## Films with (101) faces compared by mean nearest-neighbour distance and surface energy

Each of the 11 films with (101) faces in the table has its mean nearest-neighbour distance and surface energy listed, as calculated with SevenNet-0 in SevenNet.

| crystal | crystal structure | film | mean nearest-neighbour distance (Å) | surface energy (J/m²) |
|---|---|---|---|---|
| NiRu(101) | P4/mmm | 10.6 Å | 2.541 | 1.87 |
| Ti2MoGe2(101) | P4/mbm | 12.3 Å | 2.560 | 1.76 |
| Al4CuRu(101) | P4/mmm | 13.4 Å | 2.497 | 1.08 |
| LaCo2P2(101) | I4/mmm | 7.1 Å | 2.344 | 0.97 |
| SrFe2As2(101) | I4/mmm | 11.1 Å | 2.480 | 0.87 |
| SrCo2P2(101) | I4/mmm | 7.1 Å | 2.353 | 0.81 |
| Ba2LuCu3O6(101) | P4/mmm | 10.9 Å | 2.043 | 0.75 |
| CuO(101) | P4_2/mmc | 7.6 Å | 1.881 | 0.60 |
| SiGePb4(101) | P4/mmm | 8.3 Å | 3.029 | 0.26 |
| Tl2Au(101) | I4/mcm | 6.8 Å | 2.900 | 0.21 |
| Cu2HgI4(101) | I-42m | 16.7 Å | 2.620 | 0.07 |

For these crystals, the mean nearest-neighbour distance and the surface energy show no evident connection. For NiRu(101) and Al4CuRu(101) the mean nearest-neighbour distance is almost the same, 2.541 Å and 2.497 Å, but the surface energies differ clearly, at 1.87 J/m² and 1.08 J/m². No crystal here exceeds the mean nearest-neighbour distance of SiGePb4(101), which is 3.029 Å, and none falls below that of CuO(101), which is 1.881 Å.